Calculated electron affinity, ionisation energy and band gap for films with (110) faces

The table covers 8 films with (110) faces. Its columns give the electron affinity, ionisation energy and band gap, computed with AM05 in SIESTA. The geometries come from an earlier relaxation with PBE.

```
crystal	crystal structure	film	electron affinity (eV)	ionisation energy (eV)	band gap (eV)
InCuSe2(110)	I-42d	8.3 Å	4.21	4.941	0.733
GaAgSe2(110)	I-42d	6.4 Å	4.10	5.722	1.626
Ge(110)	diamond	6.1 Å, H-capped	3.27	4.503	1.232
MgO(110)	zinc blende	8.2 Å	2.34	5.134	2.798
GePb(110)	zinc blende	4.6 Å	3.82	4.225	0.406
GeSn(110)	zinc blende	6.6 Å, H-capped	3.53	4.533	1.006
ZnSe(110)	zinc blende	10.1 Å	3.83	5.773	1.945
SiO2(110)	I-4	18.8 Å	4.19	8.140	3.950
```

Here ionisation energy and band gap mostly rise together. A higher ionisation energy usually comes with a larger band gap. Compare InCuSe2(110) and Ge(110). InCuSe2(110) has the higher ionisation energy, 4.941 eV against 4.503 eV. But its band gap, 0.733 eV, is smaller than the 1.232 eV of Ge(110).